**Computed volume per atom, density and formation energy for crystals of three elements**

Calculated volume per atom, density and formation energy (method WC, code ABINIT 10.8.3) are tabulated for 16 crystals of three elements. The mean atomic mass follows directly from the composition and is not a calculated quantity.

```
crystal,structure,mean atomic mass (u),volume per atom (Å³),density (g/cm³),formation energy (eV/atom)
AlInP2,P3m1,50.94,22.835,3.70,-0.37
CdZnS2,P-4m2,60.48,21.838,4.60,-0.71
GaAlP2,P3m1,39.66,20.317,3.24,-0.50
ZrIrAs,half-Heusler,119.46,18.919,10.48,-0.93
AgOsS3,R3c,78.86,17.504,7.48,-0.03
TaFeSb,half-Heusler,119.52,17.064,11.63,-0.35
Ba2MgO3,P-3m1,57.83,16.787,5.72,-2.36
VFeSb,half-Heusler,76.18,15.680,8.07,-0.27
GaBP2,P3m1,35.62,15.618,3.79,-0.16
GaIn3N4,P3m1,58.78,14.529,6.72,-0.10
ZrSiC2,P6_3mc,35.83,13.120,4.54,0.01
TiSnO3,P4mm,42.91,12.914,5.52,-2.36
NbSiC2,P6_3mc,36.25,12.155,4.95,0.12
TiSnO3,cubic perovskite,42.91,11.866,6.01,-2.29
AlBiO3,cubic perovskite,56.79,10.594,8.90,-2.11
MgZn2O3,P-3m1,33.84,9.581,5.87,-1.84
```

- In the table, GaAlP2 has the lowest density, 3.24 g/cm³, and TaFeSb the highest, 11.63 g/cm³.
- A higher density mostly goes with a higher mean atomic mass.
- The trend does not hold for MgZn2O3 compared with AlInP2. With a density of 5.87 g/cm³ against 3.70 g/cm³, MgZn2O3 still has the lower mean atomic mass, 33.84 u against 50.94 u.
- Despite heavier atoms, AlInP2 is less dense than MgZn2O3. The volume per atom accounts for this: 22.835 Å³ for AlInP2, 9.581 Å³ for MgZn2O3.
- Crystals that contain phosphorus, 3 in total, average 3.58 g/cm³ in density. The remaining crystals average 6.96 g/cm³.